Summary of density and mean nearest-neighbour distance across crystals of space group P-1

You'll find 17 crystals of space group P-1 listed below together with their density and mean nearest-neighbour distance, each calculated with SevenNet-0 using SevenNet 0.13.0.

| crystal | density (g/cm³) | mean nearest-neighbour distance (Å) |
|---|---|---|
| SiGe2SnO8 | 5.84 | 1.862 |
| HfSiGePbO8 | 7.65 | 1.884 |
| Nb4AgBiO12 | 4.34 | 1.917 |
| ZrTi2GeO8 | 4.83 | 1.953 |
| Na4SiO4 | 2.56 | 1.964 |
| VCrB2 | 5.91 | 1.982 |
| Mg2ZnNiF8 | 3.87 | 2.020 |
| HfTiTaNbO8 | 7.22 | 2.026 |
| Zr2HfTiO8 | 5.94 | 2.032 |
| Y4Ti3NiO12 | 5.34 | 2.063 |
| Na4TaSb3O12 | 5.80 | 2.070 |
| Na4TiO4 | 2.59 | 2.071 |
| ZrHfSn2O8 | 6.84 | 2.094 |
| Sb4S5O5 | 3.75 | 2.173 |
| K4TeO5 | 3.41 | 2.250 |
| NbMo3 | 9.59 | 2.719 |
| Cs3Mg3Br5Cl4 | 3.56 | 2.825 |

Of all the crystals here, Cs3Mg3Br5Cl4 has the largest mean nearest-neighbour distance (2.825 Å) and SiGe2SnO8 the smallest (1.862 Å). The density and the mean nearest-neighbour distance seem to vary quite independently of each other in these crystals.